Below are 14 chlorine-doped crystals with their substitution energy and maximum gap near the Fermi level. The values come from PBEsol calculations in SIESTA.

```json
[
  {"crystal": "WPbO4", "crystal structure": "I4_1/a", "defect": "Cl-doped, cell of 24 atoms", "substitution energy (eV)": 2.98, "max. gap near the Fermi level (eV)": 2.42},
  {"crystal": "MgCd2S3", "crystal structure": "P3m1", "defect": "Cl-doped, cell of 24 atoms", "substitution energy (eV)": 0.93, "max. gap near the Fermi level (eV)": 1.47},
  {"crystal": "Mg2SiO4", "crystal structure": "P-3m1", "defect": "Cl-doped, cell of 42 atoms", "substitution energy (eV)": 5.30, "max. gap near the Fermi level (eV)": 3.24},
  {"crystal": "AlAgO2", "crystal structure": "P6_3/mmc", "defect": "Cl-doped, cell of 32 atoms", "substitution energy (eV)": 3.98, "max. gap near the Fermi level (eV)": 1.05},
  {"crystal": "Pt3Se4S2", "crystal structure": "–", "defect": "Cl-doped, sheet, cell of 27 atoms", "substitution energy (eV)": 0.32, "max. gap near the Fermi level (eV)": 0.93},
  {"crystal": "W3MoO12", "crystal structure": "Amm2", "defect": "Cl-doped, cell of 32 atoms", "substitution energy (eV)": 2.02, "max. gap near the Fermi level (eV)": 0.31},
  {"crystal": "GeSb2Se4", "crystal structure": "–", "defect": "Cl-doped, sheet, cell of 28 atoms", "substitution energy (eV)": -0.57, "max. gap near the Fermi level (eV)": 0.27},
  {"crystal": "Ba2ZrSnO6", "crystal structure": "P4/mmm", "defect": "Cl-doped, cell of 40 atoms", "substitution energy (eV)": 3.97, "max. gap near the Fermi level (eV)": 2.42},
  {"crystal": "KY2CuS4", "crystal structure": "Cmcm", "defect": "Cl-doped, cell of 32 atoms", "substitution energy (eV)": 0.17, "max. gap near the Fermi level (eV)": 0.80},
  {"crystal": "ScIn2Cu3O6", "crystal structure": "C2/m", "defect": "Cl-doped, cell of 36 atoms", "substitution energy (eV)": 2.59, "max. gap near the Fermi level (eV)": 0.84},
  {"crystal": "Ba2LaNbO6", "crystal structure": "C2/m", "defect": "Cl-doped, cell of 30 atoms", "substitution energy (eV)": 3.14, "max. gap near the Fermi level (eV)": 3.14},
  {"crystal": "Au2O3", "crystal structure": "Fdd2", "defect": "Cl-doped, cell of 30 atoms", "substitution energy (eV)": 0.77, "max. gap near the Fermi level (eV)": 0.47},
  {"crystal": "K3SbSe4", "crystal structure": "R3c", "defect": "Cl-doped, cell of 32 atoms", "substitution energy (eV)": -1.26, "max. gap near the Fermi level (eV)": 0.84},
  {"crystal": "Al2O3", "crystal structure": "R3m", "defect": "Cl-doped, cell of 35 atoms", "substitution energy (eV)": 6.52, "max. gap near the Fermi level (eV)": 3.73}
]
```

Cl-doped Al2O3 has the largest maximum gap near the Fermi level in the table (3.73 eV) and Cl-doped GeSb2Se4 the smallest (0.27 eV). There is a general tendency for the substitution energy to increase with the maximum gap near the Fermi level. Compare Cl-doped K3SbSe4 with Cl-doped W3MoO12: the maximum gap near the Fermi level is 0.84 eV and 0.31 eV respectively, so Cl-doped K3SbSe4 has the larger maximum gap near the Fermi level, yet its substitution energy is lower (-1.26 eV against 2.02 eV). For the 3 crystals that contain selenium, the mean maximum gap near the Fermi level is 0.68 eV. The remaining crystals give 1.81 eV.